Calculations with PBE in VASP 6.6.1 gave the density of states near the Fermi level, outward shift of the neighbours and defect formation energy listed here for 14 point defects in crystals that contain silicon.

```
crystal     crystal structure                                                                                      defect  DOS within 0.4 eV of the Fermi level (states/eV per atom)  mean outward shift of neighbours (Å)  defect formation energy (eV)
SiGe2Sn                  P3m1                                          Ge-on-Sn antisite (next to 4 Ge), cell of 32 atoms                                                       0.11                                 -0.12                          -0.2
PtIrSi2                P2_1/m                                                         Si-on-Ir antisite, cell of 32 atoms                                                       0.19                                  0.00                           3.0
Si7C                     Amm2                                                                 C vacancy, cell of 31 atoms                                                       0.21                                  0.07                           1.0
Co3NiSi8                 Pmmm                                                  Co vacancy (site 2 of 2), cell of 23 atoms                                                       0.26                                 -0.08                           2.5
NbWSi4                   C2/m                             W-on-Si antisite (next to 2 Nb, 5 Si and 3 W), cell of 36 atoms                                                       0.28                                  0.03                           2.7
TaSiC2                   P3m1  C-on-Si antisite (site 1 of 2), +1.5% biaxial strain in the (0001) plane, cell of 32 atoms                                                       0.29                                 -0.21                           5.0
MoSi2C3                  P3m1                                                  Mo vacancy (site 1 of 2), cell of 47 atoms                                                       0.29                                  0.02                           3.4
W3MoSi8                  Immm                                                  Si vacancy (site 3 of 3), cell of 35 atoms                                                       0.30                                 -0.03                           2.5
TaWSi2C4                 P3m1                                          C vacancy (next to 3 Ta and 1 W), cell of 31 atoms                                                       0.32                                 -0.26                           0.3
W4Si7Ge                  Amm2                                                  Si vacancy (site 1 of 5), cell of 23 atoms                                                       0.34                                 -0.03                           2.3
Pt4Si3Ge3               P-6m2                                                  Ge vacancy (6-fold site), cell of 29 atoms                                                       0.35                                  0.02                           1.1
Hf3TaSi8                 C222                                  Si vacancy (next to 4 Hf, 9 Si and 1 Ta), cell of 23 atoms                                                       0.37                                 -0.02                           2.2
PdRuSi4                  R-3m                                                                Pd vacancy, cell of 23 atoms                                                       0.39                                 -0.06                           2.0
ScTaRu2Si2             Pmn2_1                                           Ta-on-Ru antisite (site 1 of 2), cell of 24 atoms                                                       0.59                                  0.15                           1.6
```

The density of states near the Fermi level ranged from 0.11 states/eV per atom for the Ge-on-Sn antisite in SiGe2Sn to 0.59 states/eV per atom for the Ta-on-Ru antisite in ScTaRu2Si2. The defect formation energy and the density of states near the Fermi level did not appear to be related in any clear way here. The mean density of states near the Fermi level was 0.39 states/eV per atom for the 4 crystals that contain tantalum, against 0.27 states/eV per atom for the rest. The defects were neutral, and their energies were for atoms exchanged with the pure elements.